For 16 crystals of space group Fm-3m that contain fluorine, band gaps were calculated with VASP 6.6.1 at the HSE06 level, and the results are collected below. All structures come from an earlier relaxation with r2SCAN. As for the mean atomic mass, it is given by the formula rather than computed.

| crystal | band gap (eV) | mean atomic mass (u) |
|---|---|---|
| Rb2InCuF6 | 1.600 | 46.3 |
| Na2CoF6 | 2.052 | 24.3 |
| Cs2CoF6 | 2.141 | 48.7 |
| HfVF6 | 3.802 | 42.9 |
| AsF3 | 3.883 | 33.0 |
| NaTl2RhF6 | 3.976 | 64.9 |
| Cs2InAgF6 | 4.105 | 60.2 |
| Rb2PdF6 | 4.529 | 43.5 |
| K2NaRhF6 | 4.532 | 31.8 |
| GeF3 | 5.153 | 32.4 |
| BiF3 | 5.789 | 66.5 |
| Na3YF6 | 7.326 | 27.2 |
| Rb2NaInF6 | 7.749 | 42.3 |
| K2SnF6 | 7.852 | 34.5 |
| Rb2SnF6 | 7.952 | 44.8 |
| Rb2SiF6 | 9.637 | 34.8 |

The largest band gap in the table belongs to Rb2SiF6, at 9.637 eV, and the smallest to Rb2InCuF6, at 1.600 eV. No clear connection between band gap and mean atomic mass appears in these results.